**Calculated values of minimum direct gaps across crystals of space group I-4**

For 8 crystals of space group I-4, we report the minimum direct gaps as obtained from calculations with PBE, run in FLEUR. Structural relaxation was done in a separate, earlier step with PBEsol, and the values here were computed on the resulting structures. Unlike the other columns, the mean atomic mass is not calculated in these runs. It is derived from the formula alone.

| crystal | minimum direct gap (eV) | mean atomic mass (u) |
|---|---|---|
| Ga5Sb4P | 0.3 | 86.7 |
| Al2GaInN4 | 2.1 | 36.8 |
| Si4GeC5 | 2.1 | 24.5 |
| Al4SbAs2P | 1.1 | 51.3 |
| Si4SnC5 | 2.1 | 29.1 |
| Si4PbC5 | 2.4 | 38.0 |
| HgAl2Se4 | 1.6 | 81.5 |
| Al2HgTe4 | 1.3 | 109.3 |

The minimum direct gap is largest for Si4PbC5, with 2.4 eV, and smallest for Ga5Sb4P, with 0.3 eV. Looking at the mean atomic mass and the minimum direct gap side by side, one tends to fall as the other rises: a higher mean atomic mass mostly comes with a smaller minimum direct gap.

An example that runs the other way is Si4PbC5, whose mean atomic mass of 38.0 u is higher than the 24.5 u of Si4GeC5, while its minimum direct gap, 2.4 eV, is larger than the 2.1 eV found for Si4GeC5. Splitting the table into the 3 crystals that contain carbon and all others gives mean minimum direct gaps of 2.2 eV and 1.3 eV, respectively.